Crystals that contain lithium: density, mean nearest-neighbour distance, density of states near the Fermi level and band gap

This table holds calculated density, mean nearest-neighbour distance, density of states near the Fermi level and band gap for 11 crystals that contain lithium. The method is PBE, the program VASP. With PBE, calculated volumes usually exceed measured ones slightly, so densities come out slightly low. The calculations do not settle whether these crystals can be made, and some of them have never existed outside paper.

```
crystal,structure,density (g/cm³),mean nearest-neighbour distance (Å),DOS within 0.2 eV of the Fermi level (states/eV per atom),band gap (eV)
LiZr4AlC2,P-6m2,4.8,2.5120,0.6,0.0
LiCrRu2,Heusler,8.8,2.5225,0.8,0.0
LiAl2Rh,Heusler,5.0,2.6125,0.4,0.0
Li3Pt,Fm-3m,6.4,2.6273,0.3,0.0
Li2ScTaIr4,R-3m,14.2,2.6428,0.4,0.0
LiZr2InNi,Cmmm,6.5,2.6440,0.9,0.0
Li3Ga2,R-3m,3.5,2.6691,0.2,0.0
Li2Mg3As2Se,P4/mmm,3.5,2.6821,0.2,0.0
CaLi4CdGe2,R-3m,3.8,2.7334,0.2,0.0
LiAl3,I4/mmm,2.2,2.8507,0.3,0.0
Li3La,Cu3Au type,2.4,3.3743,1.6,0.0
```

In most cases, the crystals with the higher density have the smaller mean nearest-neighbour distance. One exception is Li2ScTaIr4. Its density is higher than that of LiZr4AlC2, 14.2 g/cm³ against 4.8 g/cm³, but its mean nearest-neighbour distance is larger, 2.6428 Å against 2.5120 Å. Li2ScTaIr4 has the highest density, 14.2 g/cm³, and LiAl3 the lowest, 2.2 g/cm³.